# Crystals of two elements: calculated bulk modulus and shear modulus

The following table reports calculated bulk modulus and shear modulus for 10 crystals of two elements, obtained with SCAN in GPAW.

```
crystal,structure,bulk modulus (GPa),shear modulus (GPa)
LiF,rock salt,80.32,58.6
GaP,wurtzite,91.75,55.3
GeSe,rock salt,64.65,47.1
GeTe,rock salt,52.69,45.4
SnS,rock salt,58.80,33.9
GaAs,rock salt,83.41,27.0
ZnTe,zinc blende,51.47,26.2
LiCl,rock salt,37.18,25.1
LiBr,rock salt,28.83,19.2
LiI,rock salt,22.32,14.3
```

A higher bulk modulus is, for most of the crystals, accompanied by a higher shear modulus. Comparing GaAs and GeSe shows a deviation from this behaviour, since GaAs combines a higher bulk modulus (83.41 GPa against 64.65 GPa) with a shear modulus that is lower (27.0 GPa against 47.1 GPa).